**Computed net spin moments per atom of selected crystals that contain iron**

The table below lists the net spin moments per atom of 19 crystals that contain iron, calculated with RPBE in Quantum ESPRESSO. Structural relaxation was done beforehand, with PBEsol. Note the mean atomic mass column: it comes straight from the formula rather than from the calculations.

| crystal | structure | net moment per atom (μB) | mean atomic mass (u) |
|---|---|---|---|
| GaFe3 | Fm-3m | 1.6 | 59 |
| FeCoBi2O6 | R3 | 0.5 | 63 |
| Fe2Ni9Pt | P4/mmm | 1.0 | 70 |
| Fe3Si | Fm-3m | 1.3 | 49 |
| InFeO3 | R-3c | 0.5 | 44 |
| ZrFe2 | cubic Laves | 1.0 | 68 |
| Fe6SiGe2Sn3 | P3m1 | 0.7 | 72 |
| Fe5Co4Ni | P4/mmm | 2.1 | 57 |
| TiFe3N | Pm-3m | 0.3 | 46 |
| FeRu | CsCl type | 0.0 | 78 |
| FeCoPt | Imm2 | 1.6 | 103 |
| Fe2GeSn | P-6m2 | 0.8 | 76 |
| Fe2Co3Pt3 | P4mm | 1.5 | 109 |
| Ti2MnFe9N3 | P-3m1 | 0.6 | 46 |
| Fe2CoPd | P4mm | 1.9 | 69 |
| MnFe3N | Pm-3m | 1.2 | 47 |
| Fe2CoNi | P4mm | 2.0 | 57 |
| Fe3Pb | Fm-3m | 1.7 | 94 |
| Fe3MoGe4 | R3 | 0.6 | 69 |

The mean atomic mass and the net spin moment per atom do not appear to be related in any clear way for these crystals. At the top of the range for net spin moment per atom is Fe5Co4Ni, with 2.1 μB. At the bottom is FeRu, with 0.0 μB. Averaged over the 6 crystals that contain cobalt, the net spin moment per atom is 1.6 μB. The remaining crystals average 0.9 μB.